I calculated the minimum direct gap, mean nearest-neighbour distance and density of 6 crystals of 5 elements with PBEsol+U. The program used was VASP 6.6.1. The results are collected in the table. The mean atomic mass column was not calculated. It comes from the formula of each crystal.

\begin{tabular}{lrrrrr}
\hline
crystal & structure & mean atomic mass (u) & minimum direct gap (eV) & mean nearest-neighbour distance (Å) & density (g/cm³) \\
\hline
LaCu2BiSe2O2 & P4mm & 83.1 & 0.30 & 2.400 & 8.0 \\
ZnAu2SiSe2S2 & C2 & 88.7 & 0.87 & 2.280 & 6.9 \\
ZnAg2SiSe2S2 & C2 & 66.4 & 0.91 & 2.289 & 5.1 \\
ZnCu2SiSe2S2 & C2 & 55.3 & 1.24 & 2.238 & 4.9 \\
Li2ZnSiSe2S2 & C2 & 41.2 & 2.34 & 2.261 & 3.4 \\
BaSrZrTiO6 & F-43m & 46.0 & 2.72 & 2.167 & 5.7 \\
\hline
\end{tabular}

The minimum direct gap and the mean nearest-neighbour distance seem to move in opposite directions. There may be exceptions to this. One exception can be seen when ZnAg2SiSe2S2 is compared with ZnAu2SiSe2S2. ZnAg2SiSe2S2 has the larger minimum direct gap, 0.91 eV against 0.87 eV. But its mean nearest-neighbour distance is larger, 2.289 Å against 2.280 Å. The table spans values of the mean nearest-neighbour distance from 2.167 Å to 2.400 Å. The top value is found for LaCu2BiSe2O2. The bottom value is found for BaSrZrTiO6. Calculations of this kind do not show whether all of these crystals can be made. Some of them exist only on paper.